Exercise on crystals of three elements: effective electron mass and maximum zone-centre phonon frequency without LO shift

The table below lists the effective electron mass and maximum zone-centre phonon frequency without LO shift of 7 crystals of three elements, all calculated with PBE in the unnamed plane-wave code.

```
crystal                    electron mass (mₑ)  max. phonon at Γ, no LO shift (cm⁻¹)
Sc3Al2N5 (I4/mmm)                       0.220                                 773.6
Zr3GeO8 (P2/m)                          0.587                                 750.4
PbZrO3 (cubic perovskite)               0.279                                 515.5
BaSnS3 (P6_3/mmc)                       0.650                                 328.6
GaAlSb2 (Pmn2_1)                        0.031                                 312.7
MgZnTe2 (P3m1)                          0.111                                 249.9
Na3CuCl4 (P-43m)                        0.432                                 205.8
```

The effective electron mass is largest for BaSnS3, at 0.650 mₑ, and smallest for GaAlSb2, at 0.031 mₑ. The effective electron mass does not follow the maximum zone-centre phonon frequency without LO shift in any recognisable way in this set.